What follows are calculated defect formation energy and maximum shift of a host atom for 10 point defects in crystals that contain molybdenum. I did the calculations in Quantum ESPRESSO at the rev-vdW-DF2 level.

```
crystal     crystal structure                                                                         defect  defect formation energy (eV)  max. shift of a host atom (Å)
ZrMoS4                  P-6m2                                             S-on-Mo antisite, cell of 24 atoms                         4.626                          0.143
WMoTe2Se2               P-6m2                                               W interstitial, cell of 25 atoms                         4.282                          1.202
NbMoSe4                 P-6m2                                                   Nb vacancy, cell of 23 atoms                         4.118                          0.075
WMoSe3S                  P3m1                                     S vacancy (next to 3 Mo), cell of 35 atoms                         3.416                          0.123
WMo3Te6Se2               Pmm2                                              Te interstitial, cell of 25 atoms                         3.381                          2.845
TiMoTe4                 P-6m2  Mo-on-Ti antisite, +1.5% biaxial strain in the (0001) plane, cell of 24 atoms                         1.623                          0.019
WMoTe3Se                 P3m1                                              Cu interstitial, cell of 25 atoms                         1.556                          0.130
NbMoTe2Se2              P-6m2                                            Te-on-Se antisite, cell of 24 atoms                         0.689                          0.113
Mo2TeS3                  P3m1                                              Li interstitial, cell of 37 atoms                        −0.282                          1.460
TaMoSe4                 P-6m2                                               H interstitial, cell of 25 atoms                        −0.735                          0.048
```

The maximum shift of a host atom ranges from 0.019 Å for the Mo-on-Ti antisite in TiMoTe4 up to 2.845 Å for the Te interstitial in WMo3Te6Se2. As far as I can tell, knowing the defect formation energy of a crystal in this set tells you little about its maximum shift of a host atom. Take the S vacancy in WMoSe3S and the Te interstitial in WMo3Te6Se2: the defect formation energy hardly differs (3.416 eV against 3.381 eV), while the maximum shift of a host atom goes from 0.123 Å to 2.845 Å.